### Computed density and mean nearest-neighbour distance for a set of crystals of two elements

For 13 crystals of two elements we collect here the density and mean nearest-neighbour distance, obtained from calculations with PBE in VASP. Unlike the other columns, the mean atomic mass is not calculated but read off from the formula.

| crystal | mean atomic mass (u) | density (g/cm³) | mean nearest-neighbour distance (Å) |
|---|---|---|---|
| Si9C5 (R3m) | 22 | 2.97 | 1.93 |
| SrO2 (I4/mmm) | 40 | 4.56 | 1.89 |
| Si7Pb (Pm) | 50 | 3.73 | 2.40 |
| AlCu4 (R-3m) | 56 | 7.35 | 2.57 |
| TiMo (P2_1/m) | 72 | 7.44 | 2.66 |
| MgAg2 (Cmcm) | 80 | 7.30 | 2.86 |
| ErZn5 (P6/mmm) | 82 | 7.83 | 2.70 |
| Ga2Ag (R-3m) | 82 | 7.49 | 2.84 |
| FeSb (P6/mmm) | 89 | 8.05 | 2.67 |
| ScCd2 (I4_1/amd) | 90 | 6.77 | 3.10 |
| LaGe (Cmcm) | 106 | 5.85 | 3.14 |
| TlBr (zinc blende) | 142 | 4.48 | 3.25 |
| Au5W3 (Im-3m) | 192 | 18.57 | 2.82 |

Crystals with a higher mean atomic mass mostly show a larger mean nearest-neighbour distance too, even if a few do not follow this pattern. A counterexample is provided by FeSb and MgAg2. With a mean atomic mass of 89 u, FeSb lies above MgAg2 at 80 u, but its mean nearest-neighbour distance, at 2.67 Å, is smaller than the 2.86 Å found for MgAg2.